Calculated formation energy and mean nearest-neighbour distance of crystals that contain hafnium

Below are the formation energy and mean nearest-neighbour distance of 14 crystals that contain hafnium. These were computed, not measured. We used PBEsol as run in Quantum ESPRESSO. We did not calculate the mean atomic mass. We read it off the chemical formula.

```json
[
  {"crystal": "Hf2SiGeO8", "structure": "P-1", "formation energy (eV/atom)": -2.83, "mean atomic mass (u)": 48.8, "mean nearest-neighbour distance (Å)": 1.856},
  {"crystal": "HfSi2SnO8", "structure": "I-4m2", "formation energy (eV/atom)": -2.75, "mean atomic mass (u)": 40.1, "mean nearest-neighbour distance (Å)": 1.713},
  {"crystal": "ZrHfGe2O8", "structure": "Amm2", "formation energy (eV/atom)": -2.43, "mean atomic mass (u)": 45.2, "mean nearest-neighbour distance (Å)": 1.945},
  {"crystal": "ZrHf2TiN4", "structure": "P2/m", "formation energy (eV/atom)": -1.93, "mean atomic mass (u)": 69.0, "mean nearest-neighbour distance (Å)": 2.215},
  {"crystal": "ZrHfTi2N4", "structure": "P2/m", "formation energy (eV/atom)": -1.93, "mean atomic mass (u)": 52.7, "mean nearest-neighbour distance (Å)": 2.162},
  {"crystal": "Hf5NbN6", "structure": "C2/m", "formation energy (eV/atom)": -1.84, "mean atomic mass (u)": 89.1, "mean nearest-neighbour distance (Å)": 2.218},
  {"crystal": "MgHfCu2O4", "structure": "P-3m1", "formation energy (eV/atom)": -1.82, "mean atomic mass (u)": 49.2, "mean nearest-neighbour distance (Å)": 1.863},
  {"crystal": "Zr2HfCN2", "structure": "Imm2", "formation energy (eV/atom)": -1.68, "mean atomic mass (u)": 66.8, "mean nearest-neighbour distance (Å)": 2.274},
  {"crystal": "HfMoN2", "structure": "Pmm2", "formation energy (eV/atom)": -1.22, "mean atomic mass (u)": 75.6, "mean nearest-neighbour distance (Å)": 2.196},
  {"crystal": "Hf2S", "structure": "P6_3/mmc", "formation energy (eV/atom)": -1.13, "mean atomic mass (u)": 129.7, "mean nearest-neighbour distance (Å)": 2.594},
  {"crystal": "Ca2ZrHfTe6", "structure": "P2_1/c", "formation energy (eV/atom)": -1.08, "mean atomic mass (u)": 111.5, "mean nearest-neighbour distance (Å)": 2.905},
  {"crystal": "HfTi3CN", "structure": "Amm2", "formation energy (eV/atom)": -1.07, "mean atomic mass (u)": 58.0, "mean nearest-neighbour distance (Å)": 2.107},
  {"crystal": "HfIr2", "structure": "cubic Laves", "formation energy (eV/atom)": -0.65, "mean atomic mass (u)": 187.6, "mean nearest-neighbour distance (Å)": 2.737},
  {"crystal": "HfMn2", "structure": "P6_3/mmc", "formation energy (eV/atom)": -0.30, "mean atomic mass (u)": 96.1, "mean nearest-neighbour distance (Å)": 2.532}
]
```

Ca2ZrHfTe6 had the largest mean nearest-neighbour distance in the table, 2.905 Å. HfSi2SnO8 had the smallest, 1.713 Å. We saw a tendency in the table. Where the mean atomic mass was higher, the mean nearest-neighbour distance was mostly larger too. The tendency failed for HfMoN2 and Zr2HfCN2. HfMoN2 had a higher mean atomic mass (75.6 u against 66.8 u). But its mean nearest-neighbour distance of 2.196 Å was smaller than the 2.274 Å of Zr2HfCN2.